## Calculated elastic constant C13, maximum zone-centre phonon frequency without LO shift, volume per atom and minimum optical phonon frequency of crystals that contain lead

Using MACE-MPA-0 in MACE, we obtained the elastic constant C13, maximum zone-centre phonon frequency without LO shift, volume per atom and minimum optical phonon frequency of 14 crystals that contain lead. The table shows them.

| crystal | C13 (GPa) | max. phonon at Γ, no LO shift (cm⁻¹) | volume per atom (Å³) | min. optical phonon at Γ (cm⁻¹) |
|---|---|---|---|---|
| Ti2MnPbO6 (P4/mmm) | 115.98 | 749.1 | 12.16 | −197 |
| SnPbB2O6 (R-3) | 79.77 | 1156.6 | 12.55 | 78 |
| ScPb2AsO6 (P4/mmm) | 81.49 | 678.0 | 13.08 | −238 |
| Li4PbN2 (I4_1/amd) | 29.80 | 751.4 | 13.70 | −82 |
| HfTiPb2O6 (R3m) | 64.28 | 765.7 | 13.73 | −31 |
| SrSc2PbO6 (P4/mmm) | 67.75 | 606.0 | 14.13 | −114 |
| Sr2RuPbO6 (P4/mmm) | 69.68 | 725.1 | 14.25 | −117 |
| La2TiPbO6 (R-3) | 44.45 | 611.4 | 15.35 | 47 |
| RuPbSO2 (P4/mmm) | 60.79 | 446.1 | 16.02 | −201 |
| SrPbO2 (P-3m1) | 34.86 | 432.3 | 17.86 | 38 |
| Rb6PbO5 (I4mm) | 19.65 | 494.1 | 22.46 | 30 |
| Zn3PbS4 (R3m) | 26.48 | 315.8 | 23.23 | 14 |
| Si6SnPb (P-42m) | 52.87 | 388.5 | 24.45 | 61 |
| SnPbSeS (R3m) | 36.56 | 177.2 | 27.61 | 25 |

A trend links the two properties. When the volume per atom is larger, the elastic constant C13 is usually lower. An exception is RuPbSO2. Its volume per atom of 16.02 Å³ is larger than the 13.70 Å³ of Li4PbN2. Its elastic constant C13 of 60.79 GPa is higher than the 29.80 GPa of Li4PbN2. For the 10 crystals that contain oxygen, the elastic constant C13 averages 63.87 GPa. The remaining crystals average 36.43 GPa.

In the phonon table, a negative frequency represents an imaginary one. An imaginary frequency implies that the structure is unstable in this form. These calculations do not show whether all of these crystals can be made. Some exist only on paper.